For 10 crystals that contain tantalum, the products of resistivity and mean free path were calculated in VASP 6.6.1 at the r2SCAN level and are listed in the table. Before these calculations, all structures had been relaxed with PBEsol. Only the mean atomic mass is not a calculated value. It is derived from the formula.

```
crystal  structure  mean atomic mass (u)  resistivity × mean free path (×10⁻¹⁶ Ω m²)
TiTaCN      P4/mmm                 63.71                                         7.0
TaVC2        P-6m2                 63.98                                         8.5
TaVSi2       P-6m2                 72.02                                        17.2
ZrTaCN      P4/mmm                 74.55                                         7.5
TaAl2       I4/mmm                 78.30                                         8.5
TaNbSi2    Heusler                 82.51                                         7.4
TaV      CsCl type                115.95                                         3.9
TaNbMo2    Heusler                116.44                                         6.7
TaMo     CsCl type                138.45                                         6.8
TaW      CsCl type                182.39                                         6.1
```

TaVSi2 has the largest product of resistivity and mean free path, at 17.2 ×10⁻¹⁶ Ω m². TaV has the smallest, at 3.9 ×10⁻¹⁶ Ω m². The mean atomic mass and the product of resistivity and mean free path tend to move in opposite directions: where the mean atomic mass is higher, the product of resistivity and mean free path is usually smaller. TaAl2 goes against this tendency. Its mean atomic mass is higher than that of TiTaCN (78.30 u against 63.71 u), yet its product of resistivity and mean free path is larger (8.5 ×10⁻¹⁶ Ω m² against 7.0 ×10⁻¹⁶ Ω m²).